The following table gives lattice parameter a and transverse speed of sound for 7 crystals with the rock-salt structure. Each value is a calculated one. The method is r2SCAN+rVV10, and the program is VASP.

```
crystal   a (Å)  transverse speed of sound (km/s)
RbH      5.9530                              1.82
CdSe     5.6660                              2.21
CdS      5.4409                              2.59
CdO      4.7079                              2.60
YN       4.8863                              4.72
NbC      4.5018                              5.21
TiC      4.3251                              6.31
```

Crystals with a larger lattice parameter a mostly have a lower transverse speed of sound. An exception is YN. Its lattice parameter a of 4.8863 Å is larger than the 4.7079 Å of CdO. Its transverse speed of sound of 4.72 km/s is higher than the 2.60 km/s of CdO.